## Computed densities of states near the Fermi level across crystals that contain strontium

Here are 8 crystals that contain strontium, with their densities of states near the Fermi level as calculated with rSCAN using VASP. The atoms sit where a prior relaxation with PBEsol placed them. Mean atomic mass comes straight from the formula rather than from the calculations.

| crystal | DOS within 0.2 eV of the Fermi level (states/eV per atom) | mean atomic mass (u) |
|---|---|---|
| CsSrFe4As4 (C2/m) | 0.6 | 74.4 |
| SrPd2Ge2 (I4/mmm) | 0.5 | 89.1 |
| Sr2CeWS6 (P4/mmm) | 0.5 | 69.2 |
| SrYPt4C4 (F222) | 0.4 | 100.5 |
| SrVO3 (cubic perovskite) | 0.3 | 37.3 |
| Sr2HfNbO6 (P4/mmm) | 0.3 | 54.3 |
| SrCaAu4As4 (C2/m) | 0.2 | 121.5 |
| Sr2CdTeS6 (I4/m) | 0.2 | 60.8 |

Set side by side, the mean atomic masses and densities of states near the Fermi level in the table do not follow each other in any obvious way.